**Calculated volume per atom, transverse speed of sound, longitudinal speed of sound and Young's modulus for crystals that contain scandium**

Here is a table of 6 crystals that contain scandium with their volume per atom, transverse speed of sound, longitudinal speed of sound and Young's modulus, all calculated with r2SCAN+SOC in VASP 6.6.1.

```
crystal	volume per atom (Å³)	transverse speed of sound (km/s)	longitudinal speed of sound (km/s)	Young's modulus (GPa)
ScN (rock salt)	11.4	6.29	10.15	401.7
Sc2AlGaN4 (P4/mmm)	10.3	5.78	9.45	391.7
Sc2AlInN4 (P4/mmm)	11.1	5.17	8.57	347.8
ScAl3 (Cu3Au type)	17.1	5.04	8.03	183.0
ScF3 (ReO3 type)	16.5	4.12	7.83	114.0
ScIn3 (Cu3Au type)	22.7	1.88	3.70	66.5
```

The Young's modulus is highest for ScN, with 401.7 GPa, and lowest for ScIn3, with 66.5 GPa. Sorted by transverse speed of sound, the crystals fall in exactly the order they take when sorted by Young's modulus.